A table of minimum direct gaps for crystals of four elements

Here we look at 11 crystals of four elements. Their minimum direct gaps, as listed below, are results of calculations with vdW-DF-C09, performed in SIESTA. The crystal structures used here had previously been relaxed with r2SCAN. Unlike the other columns, the mean atomic mass does not come from the calculations but from the formula of each crystal.

```
crystal      structure  minimum direct gap (eV)  mean atomic mass (u)
In4CdP4Se          R3m                      0.4                  77.5
ScTaPb2O6       P4/mmm                      2.0                  73.6
Al2Ga3InAs6       P3m1                      0.3                  69.0
CaSn2PbO6       P4/mmm                      2.2                  58.1
Al2GaSbP2         Imm2                      0.8                  51.2
Sr2TiSnO6       P4/mmm                      2.3                  43.8
Al2GaAsP2         Imm2                      1.6                  43.4
SrHfAl2O6          R32                      3.8                  41.6
Sc2TaVO8           I-4                      2.6                  37.5
MgHfAl2O6          R32                      3.9                  35.3
KYMgH6            P3m1                      2.3                  17.6
```

- Of the crystals in the table, MgHfAl2O6 has the largest minimum direct gap, 3.9 eV, and Al2Ga3InAs6 has the smallest, 0.3 eV.
- The table suggests an inverse connection between minimum direct gap and mean atomic mass. Crystals with a larger minimum direct gap usually show a lower mean atomic mass.
- The tendency does not hold for every pair. Compare SrHfAl2O6 and KYMgH6: SrHfAl2O6 has the larger minimum direct gap (3.8 eV against 2.3 eV), while its mean atomic mass is higher (41.6 u against 17.6 u).
- The same kind of deviation appears for ScTaPb2O6 and Al2GaSbP2. The minimum direct gap is larger for ScTaPb2O6 (2.0 eV) than for Al2GaSbP2 (0.8 eV), and yet ScTaPb2O6 has the higher mean atomic mass, 73.6 u compared with 51.2 u.
- The 6 crystals that contain oxygen have a mean minimum direct gap of 2.8 eV, while the others have a mean of 1.1 eV.